This entry collects 8 crystals of space group P4/mbm. For each one I list the effective hole mass, mean nearest-neighbour distance and effective electron mass, calculated in GPAW at the PBE level.

```json
[
  {"crystal": "CsPbI3", "hole mass (mₑ)": 0.2, "mean nearest-neighbour distance (Å)": 3.3853, "electron mass (mₑ)": 0.197},
  {"crystal": "SrSnO3", "hole mass (mₑ)": 1.0, "mean nearest-neighbour distance (Å)": 2.1846, "electron mass (mₑ)": 0.270},
  {"crystal": "Ga2TeSe", "hole mass (mₑ)": 0.4, "mean nearest-neighbour distance (Å)": 2.6622, "electron mass (mₑ)": 0.305},
  {"crystal": "Cs2IF", "hole mass (mₑ)": 0.9, "mean nearest-neighbour distance (Å)": 3.1956, "electron mass (mₑ)": 0.387},
  {"crystal": "GaTlTeSe", "hole mass (mₑ)": 0.6, "mean nearest-neighbour distance (Å)": 2.7250, "electron mass (mₑ)": 0.395},
  {"crystal": "Na2HCl", "hole mass (mₑ)": 1.1, "mean nearest-neighbour distance (Å)": 2.5010, "electron mass (mₑ)": 0.461},
  {"crystal": "Li2HCl", "hole mass (mₑ)": 0.7, "mean nearest-neighbour distance (Å)": 2.2042, "electron mass (mₑ)": 0.471},
  {"crystal": "Cs2HI", "hole mass (mₑ)": 3.5, "mean nearest-neighbour distance (Å)": 3.3161, "electron mass (mₑ)": 0.640}
]
```

The mean nearest-neighbour distance does not follow the effective hole mass in any obvious way here. Of all rows, CsPbI3 shows the largest mean nearest-neighbour distance, at 3.3853 Å. The smallest mean nearest-neighbour distance belongs to SrSnO3, at 2.1846 Å.